Crystals that contain silicon and their computed extinction coefficient at 589 nm and refractive index at 589 nm

Here we have 9 crystals that contain silicon. Their extinction coefficient at 589 nm and refractive index at 589 nm were computed with r2SCAN (shifted to the PBE0 gap), using VASP.

| crystal | extinction coefficient at 589 nm | refractive index at 589 nm |
|---|---|---|
| CuSiPS (R3m) | 0.000 | 3.03 |
| CuSiSbS (R3m) | 0.000 | 3.30 |
| CdCu2SiSe4 (I-42m) | 0.026 | 2.88 |
| CuSiAsS (R3m) | 0.059 | 3.15 |
| CuSiBiS (R3m) | 0.271 | 3.66 |
| Ca3SiO (Pm-3m) | 1.037 | 3.07 |
| Ca12Si3SnO4 (Im-3m) | 1.088 | 3.15 |
| Ca6SiSnO2 (P4/mmm) | 1.163 | 3.12 |
| Ca12SiSn3O4 (Im-3m) | 1.203 | 3.11 |

Sorting the table by extinction coefficient at 589 nm does not bring the refractive index at 589 nm into any clear order. At one end of the refractive index at 589 nm range we find CuSiBiS with 3.66, and at the other end CdCu2SiSe4 with 2.88.